## Point defects in crystals that contain tin: outward shift of the neighbours and gap between filled and empty levels

Listed below are 10 point defects in crystals that contain tin together with their outward shift of the neighbours and gap between filled and empty levels, each obtained from an r2SCAN calculation in VASP 6.6.1.

```json
[
  {"crystal": "YAuSn", "crystal structure": "half-Heusler", "defect": "Au vacancy, cell of 23 atoms", "mean outward shift of neighbours (Å)": -0.11, "gap between filled and empty levels (eV)": 0.0},
  {"crystal": "SiGe2SnO8", "crystal structure": "P2", "defect": "O vacancy (next to 2 Ge and 1 Sn), cell of 23 atoms", "mean outward shift of neighbours (Å)": -0.05, "gap between filled and empty levels (eV)": 1.6},
  {"crystal": "Cu2ZnSnS4", "crystal structure": "I-42m", "defect": "Cu vacancy, cell of 31 atoms", "mean outward shift of neighbours (Å)": -0.04, "gap between filled and empty levels (eV)": 0.0},
  {"crystal": "Si4SnC5", "crystal structure": "Cm", "defect": "C vacancy (site 3 of 5), cell of 29 atoms", "mean outward shift of neighbours (Å)": -0.03, "gap between filled and empty levels (eV)": 0.7},
  {"crystal": "BeSnAs2", "crystal structure": "I-42d", "defect": "As-on-Sn antisite, cell of 32 atoms", "mean outward shift of neighbours (Å)": -0.03, "gap between filled and empty levels (eV)": 0.0},
  {"crystal": "Si3SnO8", "crystal structure": "Cmmm", "defect": "O vacancy (next to 3 Si), cell of 23 atoms", "mean outward shift of neighbours (Å)": 0.00, "gap between filled and empty levels (eV)": 2.8},
  {"crystal": "SnSe", "crystal structure": "rock salt", "defect": "Sn-on-Se antisite, cell of 32 atoms", "mean outward shift of neighbours (Å)": 0.02, "gap between filled and empty levels (eV)": 0.0},
  {"crystal": "Sn2Pb3Te4Se", "crystal structure": "R3m", "defect": "Se-on-Sn antisite (site 2 of 2), cell of 30 atoms", "mean outward shift of neighbours (Å)": 0.04, "gap between filled and empty levels (eV)": 0.3},
  {"crystal": "Sn3TeSe2", "crystal structure": "Immm", "defect": "Sn vacancy (site 2 of 2), cell of 29 atoms", "mean outward shift of neighbours (Å)": 0.05, "gap between filled and empty levels (eV)": 0.0},
  {"crystal": "Si14GeSn", "crystal structure": "P-42m", "defect": "Si vacancy (site 3 of 5), cell of 31 atoms", "mean outward shift of neighbours (Å)": 0.85, "gap between filled and empty levels (eV)": 0.8}
]
```

Splitting the table, the 4 entries that contain silicon average 1.5 eV in gap between filled and empty levels, compared with 0.0 eV for the others. There is no evident trend linking the gap between filled and empty levels to the outward shift of the neighbours across these entries.